rev-vdW-DF2 calculations in VASP give the mean nearest-neighbour distance and minimum optical phonon frequency of the 10 crystals of three elements listed here.

<table>
<tr><th>crystal</th><th>structure</th><th>mean nearest-neighbour distance (Å)</th><th>min. optical phonon at Γ (cm⁻¹)</th></tr>
<tr><td>CsLiSe</td><td>P4/nmm</td><td>2.980</td><td>57.26</td></tr>
<tr><td>Hf2Se3S</td><td>P3m1</td><td>2.630</td><td>22.38</td></tr>
<tr><td>TaNbSi4</td><td>P4/mmm</td><td>2.688</td><td>151.53</td></tr>
<tr><td>WSnTe4</td><td>P-6m2</td><td>2.918</td><td>12.61</td></tr>
<tr><td>Sn2H2S</td><td>C2/m</td><td>2.107</td><td>42.01</td></tr>
<tr><td>HfGeO4</td><td>P-4m2</td><td>1.951</td><td>-55.23</td></tr>
<tr><td>LaTeCl</td><td>P6_3mc</td><td>3.012</td><td>44.17</td></tr>
<tr><td>In2Ge2O5</td><td>P-3m1</td><td>2.252</td><td>-186.46</td></tr>
<tr><td>Ga2TeSe</td><td>P-6m2</td><td>2.523</td><td>20.08</td></tr>
<tr><td>B2SbN3</td><td>R-3c</td><td>1.594</td><td>-225.06</td></tr>
</table>

In most cases, the crystals with the larger mean nearest-neighbour distance also have the higher minimum optical phonon frequency. WSnTe4 and Sn2H2S run against this: WSnTe4 has the larger mean nearest-neighbour distance (2.918 Å against 2.107 Å), yet its minimum optical phonon frequency is lower (12.61 cm⁻¹ against 42.01 cm⁻¹). TaNbSi4 has the highest minimum optical phonon frequency, 151.53 cm⁻¹, and B2SbN3 the lowest, -225.06 cm⁻¹. A phonon frequency given here as negative is imaginary. The structure in question is therefore not stable in this form.